### Crystals that contain iron and their density of states near the Fermi level and degree of spin polarisation near the Fermi level

The following table gives the density of states near the Fermi level and degree of spin polarisation near the Fermi level of 7 crystals that contain iron, as calculated with r2SCAN in VASP 6.6.1. The column for the mean atomic mass was determined by the formula of each compound, not by the calculations.

| crystal | structure | DOS within 0.2 eV of the Fermi level (states/eV per atom) | degree of spin polarisation (%) | mean atomic mass (u) |
|---|---|---|---|---|
| FeCoNi2 | P4mm | 0.7 | 63.61 | 58.04 |
| FeGe | P6_3/mmc | 0.8 | 47.87 | 64.24 |
| FeCo2Se4 | C2/m | 0.5 | 39.64 | 69.94 |
| TlFeAg2S4 | I-4 | 0.2 | 9.14 | 75.53 |
| FeMo | P4/nmm | 0.6 | 13.41 | 75.90 |
| Mn2Zn4FePt | Pmmm | 0.4 | 39.88 | 77.79 |
| FeIr7 | Fm-3m | 0.7 | 1.17 | 175.17 |

In most cases, a higher degree of spin polarisation near the Fermi level was accompanied by a lower mean atomic mass. This did not hold for Mn2Zn4FePt and TlFeAg2S4. The degree of spin polarisation near the Fermi level of Mn2Zn4FePt, 39.88 %, exceeded that of TlFeAg2S4, 9.14 %, but the mean atomic mass of Mn2Zn4FePt was higher, at 77.79 u against 75.53 u.